Computed volume per atom and bulk modulus in elemental crystals

In this table you will find 18 elemental crystals. I computed their volume per atom and bulk modulus with AM05, running SIESTA 5.4.2.

| crystal | structure | volume per atom (Å³) | bulk modulus (GPa) |
|---|---|---|---|
| Na | bcc | 36.7 | 9.56 |
| Sn | P6_3/mmc | 35.7 | 40.88 |
| Sn | diamond | 35.7 | 40.45 |
| La | fcc | 35.1 | 27.85 |
| Te | P3_221 | 33.3 | 30.55 |
| Sc | bcc | 24.0 | 58.23 |
| Ge | diamond | 23.6 | 71.28 |
| Si | Cmcm | 21.8 | 81.52 |
| Li | fcc | 20.1 | 12.38 |
| Ta | bcc | 17.7 | 212.52 |
| Nb | bcc | 17.6 | 186.24 |
| Ti | hcp | 16.9 | 119.38 |
| Ag | fcc | 16.8 | 110.34 |
| Ti | fcc | 16.8 | 117.89 |
| Mo | bcc | 15.3 | 283.22 |
| Pd | fcc | 14.4 | 212.59 |
| C | P6_3/mmc | 5.7 | 450.34 |
| C | diamond | 5.7 | 435.81 |

Of the crystals in the table, C (P6_3/mmc) has the highest bulk modulus (450.34 GPa) and Na the lowest (9.56 GPa). If I compare two crystals from the table, the one with the higher bulk modulus more often than not has the smaller volume per atom. I would point to Sn (P6_3/mmc) and Li as a case that goes against this. Although Sn (P6_3/mmc) has the higher bulk modulus (40.88 GPa, compared with 12.38 GPa), its volume per atom (35.7 Å³) is larger than that of Li (20.1 Å³).